**Crystals that contain indium: density and volume per atom**

Listed below are 10 crystals that contain indium with their density and volume per atom, as calculated with PBEsol in SIESTA 5.4.2. The column of mean atomic masses was obtained from the formulas, not from the calculations. These calculations gave no evidence on whether all the crystals can be made, and some are known only on paper.

| crystal | structure | density (g/cm³) | volume per atom (Å³) | mean atomic mass (u) |
|---|---|---|---|---|
| Al2InP2N | Pm | 3.7 | 18.418 | 41 |
| In3AgAu2 | R3m | 10.4 | 22.423 | 141 |
| Li2InRh | F-43m | 6.3 | 15.351 | 58 |
| ScIn3B2N6 | Cm | 5.8 | 11.728 | 41 |
| In2AgN | P4/mmm | 6.0 | 24.343 | 88 |
| NbV2In | Ama2 | 7.9 | 16.213 | 77 |
| AlIn3P4 | R3m | 4.2 | 24.491 | 62 |
| In3Pd2 | P-3m1 | 9.3 | 19.795 | 111 |
| GaInAsP | Pmm2 | 5.0 | 24.349 | 73 |
| InCuSe2 | Pmn2_1 | 5.6 | 25.025 | 84 |

The highest density was calculated for In3AgAu2, at 10.4 g/cm³, and the lowest density for Al2InP2N, at 3.7 g/cm³. Crystals with a higher density tended to have a higher mean atomic mass as well.

The tendency did not hold for Li2InRh and InCuSe2. With a higher density (6.3 g/cm³ against 5.6 g/cm³), Li2InRh nevertheless had the lower mean atomic mass of the two (58 u against 84 u). Despite having heavier atoms, InCuSe2 was less dense than Li2InRh. Each atom took up 25.025 Å³, against 15.351 Å³ for Li2InRh, and this explained the result. Another exception was found for ScIn3B2N6 and AlIn3P4. Although ScIn3B2N6 had the higher density, at 5.8 g/cm³ compared with 4.2 g/cm³ for AlIn3P4, its mean atomic mass (41 u) was lower than that of AlIn3P4 (62 u). The lower density of AlIn3P4 compared with ScIn3B2N6 came from the larger volume per atom of AlIn3P4, 24.491 Å³ against 11.728 Å³. This outweighed its heavier atoms. A mean density of 4.3 g/cm³ was found for the 3 crystals that contain phosphorus, compared with 7.3 g/cm³ for the remainder.